The table lists the longitudinal speed of sound, volume per atom and Debye temperature of 13 crystals of three elements. All values were calculated with MACE-MPA-0 in MACE.

| crystal | structure | longitudinal speed of sound (km/s) | volume per atom (Å³) | elastic Debye temperature (K) |
|---|---|---|---|---|
| Zr2CO | P4/mmm | 7.645 | 12.572 | 583 |
| Co6WMo | P-6m2 | 6.230 | 11.575 | 506 |
| CoRu5Mo2 | Amm2 | 6.530 | 13.979 | 496 |
| FeCo2Ni3 | P4mm | 6.041 | 11.124 | 484 |
| NbAlCo2 | P4/mmm | 6.484 | 13.034 | 480 |
| Nb6As5P | P-62m | 6.272 | 17.164 | 472 |
| AlIn2N3 | Cmc2_1 | 6.072 | 14.018 | 455 |
| TaNbO4 | Pmmm | 6.539 | 12.137 | 453 |
| MnAl2Re3 | Amm2 | 5.278 | 13.841 | 397 |
| CaLi2Si | Pm-3m | 5.662 | 20.216 | 380 |
| ZrRu2Mo | P4/mmm | 5.304 | 16.490 | 326 |
| CrCoSn2 | P2/m | 4.583 | 18.157 | 320 |
| Ni3Ag2Sn2 | Cm | 3.658 | 17.205 | 220 |

No crystal in the table exceeds the volume per atom of CaLi2Si, which is 20.216 Å³. None falls below that of FeCo2Ni3, which is 11.124 Å³. Crystals with a larger volume per atom mostly have a lower Debye temperature. Compare CoRu5Mo2 with TaNbO4. CoRu5Mo2 has the larger volume per atom of the two, 13.979 Å³ against 12.137 Å³. Its Debye temperature is still higher, 496 K against 453 K. This pair is an exception. The tendency also fails for Zr2CO relative to FeCo2Ni3. Here Zr2CO is the crystal with the larger volume per atom, 12.572 Å³ as opposed to 11.124 Å³. Its Debye temperature, however, is higher than that of FeCo2Ni3, with 583 K as opposed to 484 K. Nb6As5P and Ni3Ag2Sn2 have nearly the same volume per atom, 17.164 Å³ and 17.205 Å³. Their Debye temperatures differ clearly, 472 K against 220 K.